For 9 crystals of space group P4/mmm, the volume per atom, density and density of states near the Fermi level were calculated with PBE, using VASP. The values are given in the table below. No statement on whether all of these crystals can be made follows from calculations of this kind, and some of them exist only on paper.

```
crystal,volume per atom (Å³),density (g/cm³),DOS within 0.2 eV of the Fermi level (states/eV per atom)
PtW,15.59,20.18,0.8
PdIrSi2,13.92,10.58,0.7
GaPt6Sb,16.16,17.49,0.4
Zn2CdNi,15.36,8.16,0.4
Zn4Sb2S,23.42,5.44,0.4
Ba2TaCoO6,13.60,7.45,0.3
Ba2TiMoO6,13.19,6.48,0.3
CdSnTeSe,28.24,6.43,0.2
CaFe2PbO6,11.30,6.68,0.2
```

The volume per atom ranges from 11.30 Å³ for CaFe2PbO6 to 28.24 Å³ for CdSnTeSe. The values of the volume per atom and of the density of states near the Fermi level show no evident relation to each other in this table. Although the volume per atom of PtW (15.59 Å³) is close to that of Zn2CdNi (15.36 Å³), their density of states near the Fermi level differs clearly: 0.8 states/eV per atom against 0.4 states/eV per atom.